## Crystals that contain sulfur and their calculated maximum zone-centre phonon frequency without LO shift, minimum optical phonon frequency and density

All maximum zone-centre phonon frequency without LO shift, minimum optical phonon frequency and density values for the 13 crystals that contain sulfur below were calculated in UPET at the PET-OMat-S+D3(BJ) level.

<table>
<tr><th>crystal</th><th>max. phonon at Γ, no LO shift (cm⁻¹)</th><th>min. optical phonon at Γ (cm⁻¹)</th><th>density (g/cm³)</th></tr>
<tr><td>LiGeBS4 (I-4)</td><td>666</td><td>116.18</td><td>2.80</td></tr>
<tr><td>Zn4Te2SeS (Pm)</td><td>293</td><td>24.43</td><td>5.30</td></tr>
<tr><td>NaNdS2 (R-3m)</td><td>267</td><td>121.59</td><td>4.08</td></tr>
<tr><td>Ga4TeSe2S (P2/m)</td><td>306</td><td>15.84</td><td>4.92</td></tr>
<tr><td>In8TeSe6S (R3m)</td><td>256</td><td>38.81</td><td>5.42</td></tr>
<tr><td>Ga4SeC2S (I-4)</td><td>691</td><td>103.43</td><td>5.25</td></tr>
<tr><td>Sb4S4I3Br (Pm)</td><td>313</td><td>30.82</td><td>5.27</td></tr>
<tr><td>Al4TeSe2S (R3m)</td><td>454</td><td>22.31</td><td>3.54</td></tr>
<tr><td>GaTlSeS (P-6m2)</td><td>307</td><td>17.10</td><td>6.17</td></tr>
<tr><td>HfSeS (P3m1)</td><td>305</td><td>99.66</td><td>6.98</td></tr>
<tr><td>MgZn2SeS2 (P3m1)</td><td>361</td><td>49.78</td><td>3.85</td></tr>
<tr><td>ZrTiSe2S2 (P3m1)</td><td>338</td><td>35.43</td><td>4.68</td></tr>
<tr><td>ZrSnSe2S2 (P3m1)</td><td>326</td><td>28.28</td><td>5.03</td></tr>
</table>

The density and the minimum optical phonon frequency show no clear relation to each other in this table. Zn4Te2SeS and Ga4SeC2S have nearly the same density, 5.30 g/cm³ and 5.25 g/cm³, but clearly different values of the minimum optical phonon frequency, 24.43 cm⁻¹ and 103.43 cm⁻¹. Taken separately, the 10 crystals that contain selenium average 43.51 cm⁻¹ in minimum optical phonon frequency, and the rest average 89.53 cm⁻¹.